Mean nearest-neighbour distance, lattice parameter c and elastic constant C12 of crystals of space group P-4m2

This table covers 7 crystals of space group P-4m2. Its columns give the mean nearest-neighbour distance, lattice parameter c and elastic constant C12, computed with optB88-vdW using CP2K 2026.2.

```
crystal  mean nearest-neighbour distance (Å)   c (Å)  C12 (GPa)
GaAlSb2                               2.6977  6.2128         17
LiInSe2                               2.5584  6.0118         16
GaAlAs2                               2.4867  5.7341         21
GaAlP2                                2.3813  5.4986         28
Pt2BrN                                2.2045  6.9213         55
Pt2NCl                                2.1620  6.7348         64
YGaN2                                 2.0967  4.8770         63
```

In the table, Pt2NCl has the highest elastic constant C12. That value is 64 GPa. At the other end sits LiInSe2, with 16 GPa. The mean nearest-neighbour distance and the elastic constant C12 tend to go opposite ways. A larger mean nearest-neighbour distance usually comes with a lower elastic constant C12. There can be exceptions. Not every pair follows this. For GaAlSb2, the mean nearest-neighbour distance is 2.6977 Å, above the 2.5584 Å of LiInSe2. But the elastic constant C12 of GaAlSb2 is 17 GPa, which is higher than the 16 GPa of LiInSe2. Group the crystals. The 3 that contain nitrogen have a mean elastic constant C12 of 61 GPa. The remaining ones have a mean of 20 GPa. Now follow one group down the periodic table: GaAlP2 28 GPa, GaAlAs2 21 GPa, GaAlSb2 17 GPa. Only one element changes. The elastic constant C12 falls at each step.